Change in volume per atom and density of states near the Fermi level of point defects in crystals that contain nitrogen: calculated values

For 17 point defects in crystals that contain nitrogen I computed the change in volume per atom and density of states near the Fermi level with r2SCAN+rVV10 in VASP. The table gives the results.

| crystal | crystal structure | defect | change in volume (%) | DOS within 0.4 eV of the Fermi level (states/eV per atom) |
|---|---|---|---|---|
| Al2InPN2 | P3m1 | 25% C | 1.16 | 0.18 |
| Hf2TiNbN4 | Pmn2_1 | 25% Na | -0.22 | 0.24 |
| Zr3Hf2N5 | C2/m | 20% C | 1.77 | 0.27 |
| Nb2W3C2N3 | P-6m2 | O-doped, cell of 40 atoms | 0.00 | 0.27 |
| Zr2HfCN2 | P-3m1 | P-doped, cell of 24 atoms | 3.45 | 0.29 |
| Ti5C2N3 | R-3m | 25% B | 1.15 | 0.33 |
| Ti3NbN4 | Cmmm | 25% C | 1.53 | 0.35 |
| WMoN2 | P6_3/mmc | 12.5% Sb | 2.21 | 0.39 |
| ZrN | NiAs type | 25% P | 11.49 | 0.39 |
| Mg2Mn2N | Cmmm | Cd-doped, cell of 30 atoms | 0.67 | 0.43 |
| Zr2HfTi2N5 | R3m | 20% S | 10.43 | 0.44 |
| ZrHf2CN | R3m | 25% B | 1.25 | 0.48 |
| TaNb3N4 | Fmm2 | 25% B | 3.88 | 0.50 |
| VCrWN3 | P3m1 | 16.7% C | 0.24 | 0.51 |
| MoN | Amm2 | 25% W, −3% biaxial strain in the (10-10) plane | 0.28 | 0.51 |
| CrWN2 | Pmm2 | 25% Nb, −1.6% biaxial strain in the (001) plane | 0.67 | 0.56 |
| Ti4ZnPbN2 | P-6m2 | 25% O | 0.12 | 0.60 |

At the top of the range in change in volume per atom is ZrN with 25% P with 11.49 %, at the bottom Hf2TiNbN4 with 25% Na with -0.22 %. I find no clear link between the density of states near the Fermi level and the change in volume per atom in this set.